## Values of band gap, density of states near the Fermi level and volume per atom for crystals of space group Pmm2 that contain oxygen

Listed are 17 crystals of space group Pmm2 that contain oxygen with their band gap, density of states near the Fermi level and volume per atom, each calculated with PBEsol in VASP. Calculations of this kind do not show whether all of these crystals can be made, and some exist only on paper.

| crystal | band gap (eV) | DOS within 0.2 eV of the Fermi level (states/eV per atom) | volume per atom (Å³) |
|---|---|---|---|
| BC2O | 0.000 | 0.164 | 9.429 |
| LiMn2AgO4 | 0.000 | 0.376 | 10.711 |
| LiAlSn2O6 | 0.000 | 0.090 | 12.159 |
| TaFePb2O6 | 0.000 | 0.307 | 12.604 |
| TlMo2BiO6 | 0.000 | 0.328 | 12.871 |
| BaCaNb2O6 | 0.000 | 0.247 | 13.128 |
| WSeO6 | 0.000 | 0.382 | 13.404 |
| ReMoO6 | 0.000 | 0.151 | 13.509 |
| ZrMoO6 | 0.000 | 0.961 | 15.465 |
| VAuSeO | 0.000 | 0.598 | 16.305 |
| GaAgSO | 0.000 | 0.122 | 16.893 |
| KGaSO | 0.000 | 0.080 | 20.220 |
| KGaSeO | 0.000 | 0.212 | 22.114 |
| RbTiSeO | 0.000 | 0.497 | 24.678 |
| KGaTeO | 0.000 | 0.187 | 25.286 |
| KInSeO | 0.000 | 0.145 | 25.551 |
| K2In2TeSO2 | 0.000 | 0.192 | 26.222 |

Across these crystals, the volume per atom gives no clear indication of the density of states near the Fermi level.